For 9 crystals that contain titanium we calculated the band gaps with PBEsol0 in VASP, and the results are gathered in the table below. These calculations start from structures that had already been relaxed with PBE. The mean atomic mass is not a result of the calculations but follows directly from the chemical formula.

| crystal | structure | band gap (eV) | mean atomic mass (u) |
|---|---|---|---|
| BaSrTi2O6 | I4mm | 3.97 | 42 |
| TiO2 | Pnma | 5.26 | 27 |
| Ti2GeO6 | C2 | 6.09 | 29 |
| HfTiV2O8 | Pm | 3.05 | 38 |
| Ba2SrTi3O9 | P3m1 | 4.59 | 43 |
| TiO2 | I4_1/amd | 4.21 | 27 |
| Sr2HfTiO6 | Fm-3m | 4.64 | 50 |
| Sr2TiSnO6 | I4/m | 5.18 | 44 |
| TiO2 | Pbca | 4.50 | 27 |

Ti2GeO6 shows the largest band gap in this set, 6.09 eV, and HfTiV2O8 the smallest, 3.05 eV. No clear trend links the mean atomic mass to the band gap in the data shown here.